# Calculated volume per atom, net spin moment per atom and density of crystals that contain nickel

We calculated the volume per atom, net spin moment per atom and density of 11 crystals that contain nickel with PBE, using VASP, and collect the results here.

| crystal | structure | volume per atom (Å³) | net moment per atom (μB) | density (g/cm³) |
|---|---|---|---|---|
| Ni3Pd | Cu3Au type | 12.1 | 0.60 | 9.7 |
| CoNiRu2 | P-6m2 | 12.4 | 0.21 | 10.7 |
| MnFeNi2P2 | Pmn2_1 | 11.1 | 0.53 | 7.2 |
| Y2Fe5Ni5 | Amm2 | 14.2 | 1.13 | 7.3 |
| FeNi5 | P-3m1 | 11.0 | 0.95 | 8.8 |
| MnNi6Se8 | Fm-3m | 16.7 | 0.18 | 6.9 |
| CrFeNi2 | P4mm | 11.1 | 0.69 | 8.4 |
| Co21Ni2B6 | Fm-3m | 9.7 | 0.91 | 8.4 |
| CoNiSb6 | C2/m | 24.2 | 0.00 | 7.3 |
| Nb4NiSi | P4/mcc | 16.2 | 0.00 | 7.9 |
| FeNi3 | C2/m | 11.1 | 1.14 | 8.7 |

As a rule, the volume per atom is smaller where the net spin moment per atom is larger, with some exceptions. The trend does not hold for Y2Fe5Ni5 and MnFeNi2P2. With 1.13 μB against 0.53 μB, Y2Fe5Ni5 has the larger net spin moment per atom, and still its volume per atom, at 14.2 Å³, is larger than that of MnFeNi2P2, at 11.1 Å³.

A second exception is FeNi3 against Co21Ni2B6: FeNi3 has the larger net spin moment per atom (1.14 μB against 0.91 μB), yet its volume per atom of 11.1 Å³ is larger than the 9.7 Å³ of Co21Ni2B6. The mean net spin moment per atom is 0.89 μB for the 5 crystals that contain iron and 0.32 μB for all others.